# Outward shift of the neighbours and maximum gap near the Fermi level of point defects in crystals that contain indium

We ran PBE calculations in the unnamed plane-wave code for 13 point defects in crystals that contain indium and report their outward shift of the neighbours and maximum gap near the Fermi level in the following table.

```
crystal     crystal structure                                                                  defect  mean outward shift of neighbours (Å)  max. gap near the Fermi level (eV)
Al2InN3                Cmc2_1                               N vacancy (3-fold site), cell of 47 atoms                                  0.11                                2.19
Al3In2As5                  C2                              As vacancy (site 3 of 3), cell of 39 atoms                                 −0.18                                0.74
YSc5In2N8                 R3m                       Sc-on-In antisite (site 2 of 2), cell of 48 atoms                                 −0.06                                0.65
GaInO3                   C2/m                               O vacancy (site 1 of 3), cell of 29 atoms                                 −0.22                                1.54
AlGa4In3P8                 Pm                        P-on-In antisite (site 2 of 3), cell of 32 atoms                                  0.01                                0.37
Y3InN4                   R-3m  In vacancy, +1.2% biaxial strain in the (0001) plane, cell of 31 atoms                                  0.13                                1.15
AlInO3                    R3m                                     Al-on-In antisite, cell of 35 atoms                                 −0.19                                2.03
YSc2InN4                  R3m                      N vacancy (next to 3 Sc and 3 Y), cell of 31 atoms                                  0.07                                0.46
InHO2                  Pmn2_1                                            In vacancy, cell of 31 atoms                                  0.16                                1.78
Al2GaIn2P5                 Pm                              P vacancy (site 8 of 10), cell of 39 atoms                                 −0.17                                0.45
Al3GaIn2P6                 Cm                               P vacancy (site 4 of 4), cell of 35 atoms                                 −0.20                                0.92
InSb              zinc blende                                            Sb vacancy, cell of 31 atoms                                 −0.09                                0.22
Zn2In2CdO6                R3m                       Zn-on-In antisite (5-fold site), cell of 44 atoms                                  0.00                                0.39
```

For these crystals, knowing the maximum gap near the Fermi level tells you little about the outward shift of the neighbours.